We calculated the density and volume per atom of 16 crystals of two elements with BLYP, using GPAW, and collected the results in the table below. The mean atomic mass needs no calculation of this kind, since the formula fixes it.

```
crystal,structure,mean atomic mass (u),density (g/cm³),volume per atom (Å³)
NbB2,P6/mmm,38.18,6.65,9.5
CoO,WC type,37.47,6.27,9.9
CoO,rock salt,37.47,6.23,10.0
NbC,rock salt,52.46,7.53,11.6
HfN,rock salt,96.25,13.25,12.1
MoP,WC type,63.46,6.90,15.3
MnPd,P4/mmm,80.68,8.50,15.8
TiPd,P4/mmm,77.14,7.86,16.3
TiSe,CsCl type,63.42,6.02,17.5
LiCl,rock salt,21.20,1.99,17.7
MgSi,P4/mmm,26.20,2.35,18.5
ScGe,Cmcm,58.79,4.85,20.1
NaCl,CsCl type,29.22,2.16,22.4
YHg,CsCl type,144.75,8.85,27.1
SnSb,R-3m,120.23,6.21,32.1
PbTe,CsCl type,167.40,7.97,34.9
```

- Crystals with a higher density tend to have a higher mean atomic mass as well, though not in every case.
- For NbC against SnSb it works the other way: the higher density belongs to NbC (7.53 g/cm³ against 6.21 g/cm³), but the mean atomic mass of NbC is lower (52.46 u against 120.23 u).
- Why is SnSb less dense than NbC when its atoms are heavier? Each atom in SnSb has 32.1 Å³ to itself, against 11.6 Å³ in NbC, and that larger volume wins out.
- With densities of 6.23 g/cm³ and 6.21 g/cm³, CoO (rock salt) and SnSb are almost level, but the mean atomic mass separates them clearly: 37.47 u against 120.23 u.
- For the density, the range runs from 1.99 g/cm³ for LiCl up to 13.25 g/cm³ for HfN.